# Hafnium vacancies compared by maximum atomic spin moment and gap between filled and empty levels

Listed are 8 hafnium vacancies together with their maximum atomic spin moment and gap between filled and empty levels. The values were calculated in the unnamed code with r2SCAN. The calculations start from structures that had already been relaxed at the PBEsol level.

```
crystal,crystal structure,defect,max. spin moment of an atom (μB),gap between filled and empty levels (eV)
ZrHfO4,P-42_1m,"Hf vacancy, cell of 23 atoms",0.862,0.44
BaHfSO2,P4mm,"Hf vacancy, cell of 29 atoms",0.860,0.00
ZrHf3O8,Amm2,"Hf vacancy (site 1 of 2), cell of 23 atoms",0.728,0.79
HfSnO4,P-42_1m,"Hf vacancy, cell of 47 atoms",0.598,0.02
Ba3ZrHf2O9,P4/mmm,"Hf vacancy, cell of 29 atoms",0.528,0.00
HfCdO3,R3c,"Hf vacancy, cell of 69 atoms",0.492,0.00
Hf2SiGeO8,I-4m2,"Hf vacancy (site 2 of 2), cell of 47 atoms",0.363,0.00
Hf2N2O,C2/m,"Hf vacancy (next to 4 N and 3 O), cell of 29 atoms",0.314,0.74
```

For this set of crystals, knowing the maximum atomic spin moment gives little indication of the gap between filled and empty levels. Although the maximum atomic spin moment of the Hf vacancy in ZrHfO4 (0.862 μB) is close to that of the Hf vacancy in BaHfSO2 (0.860 μB), their gap between filled and empty levels values, 0.44 eV and 0.00 eV, are distinctly different.